Using VASP 6.6.1 with PBE, we calculated the density of states near the Fermi level and defect formation energy of 7 point defects in crystals that contain silicon. Here are the numbers.

```
crystal,crystal structure,defect,DOS within 0.4 eV of the Fermi level (states/eV per atom),defect formation energy (eV)
Si7C3,R3m,"Si vacancy (site 7 of 7), cell of 29 atoms",0.190,-1.09
CoNi2RuSi8,P4/mmm,"Co interstitial, cell of 25 atoms",0.305,-0.44
Ni2SiGe,P2_1/m,"Ni vacancy (site 1 of 2), cell of 31 atoms",0.327,1.62
HgSiSeC,–,"Si vacancy, sheet, cell of 35 atoms",0.351,0.14
TiCoPd3Si10,R3m,"Si vacancy (site 5 of 10), cell of 44 atoms",0.422,2.00
FeCoSi4,R-3m,"Fe-on-Co antisite, cell of 24 atoms",0.634,0.66
ZrMoSi,Fmmm,"Si vacancy, cell of 23 atoms",0.777,3.14
```

Looking at the density of states near the Fermi level, the Si vacancy in ZrMoSi comes out on top with 0.777 states/eV per atom, and the Si vacancy in Si7C3 comes last with 0.190 states/eV per atom. On the whole, the defect formation energy goes up with the density of states near the Fermi level: where the density of states near the Fermi level is higher, the defect formation energy is mostly higher too. One exception is the Si vacancy in HgSiSeC compared with the Ni vacancy in Ni2SiGe: the Si vacancy in HgSiSeC has the higher density of states near the Fermi level of the two (0.351 states/eV per atom against 0.327 states/eV per atom), yet its defect formation energy is lower (0.14 eV against 1.62 eV).

Defect energies are given for neutral defects, with atoms exchanged with the pure elements.